Calculated outward shift of the neighbours and defect formation energy for point defects in crystals that contain bromine

For 8 point defects in crystals that contain bromine I computed the outward shift of the neighbours and defect formation energy using LDA as implemented in CP2K 2026.2. The values are collected below.

| crystal | crystal structure | defect | mean outward shift of neighbours (Å) | defect formation energy (eV) |
|---|---|---|---|---|
| Ti2BrN2Cl | R3m | N-on-Cl antisite, cell of 24 atoms | 0.031 | 5.17 |
| CdSbS2Br | C2/m | Sb vacancy, cell of 29 atoms | 0.040 | 3.51 |
| BiBrO | P4/nmm | Br vacancy, cell of 23 atoms | -0.009 | 3.21 |
| Hg3Te2Br2 | I2_13 | Br vacancy, cell of 27 atoms | 0.382 | 2.31 |
| MoTe4Br | – | Te vacancy (site 1 of 4), sheet, cell of 35 atoms | -0.235 | 1.86 |
| ZrBr3 | P6_3/mcm | Br vacancy, cell of 23 atoms | 0.114 | 1.75 |
| Sn2I3Br | P3m1 | I-on-Br antisite, cell of 24 atoms | 0.069 | 0.31 |
| Bi2I5Br | Cm | Br-on-I antisite (site 1 of 3), cell of 24 atoms | -0.013 | -0.27 |

Of all entries, the N-on-Cl antisite in Ti2BrN2Cl comes out with the highest defect formation energy (5.17 eV), while the Br-on-I antisite in Bi2I5Br has the lowest (-0.27 eV). The outward shift of the neighbours and the defect formation energy appear unrelated here. The defects are neutral, and their energies are for atoms exchanged with the pure elements.